### Ionisation energy, electron affinity and band gap for sheets that contain chlorine

The following table gives ionisation energy, electron affinity and band gap for 9 sheets that contain chlorine. These are calculated values, obtained with Quantum ESPRESSO at the PBE level.

| crystal | ionisation energy (eV) | electron affinity (eV) | band gap (eV) |
|---|---|---|---|
| YCl3 | 8.4 | 3.3 | 5.13 |
| InCl3 | 8.2 | 4.4 | 3.76 |
| LiGaCl4 | 7.8 | 4.5 | 3.32 |
| ZnGeCl6 | 7.8 | 5.2 | 2.55 |
| CdSiCl6 | 7.6 | 3.9 | 3.74 |
| Zn2CdHgCl8 | 7.6 | 4.9 | 2.70 |
| GeSnCl4 | 6.9 | 4.4 | 2.41 |
| AgPb4ClO4 | 5.7 | 2.8 | 2.88 |
| CuTe2Cl | 5.1 | 4.3 | 0.85 |

The largest band gap belongs to YCl3 (5.13 eV) and the smallest to CuTe2Cl (0.85 eV). The data suggest that the ionisation energy is generally higher for crystals with a larger band gap. CdSiCl6 and ZnGeCl6 are an exception: the band gap of CdSiCl6 is larger (3.74 eV against 2.55 eV), but its ionisation energy of 7.6 eV is lower than that of ZnGeCl6 (7.8 eV).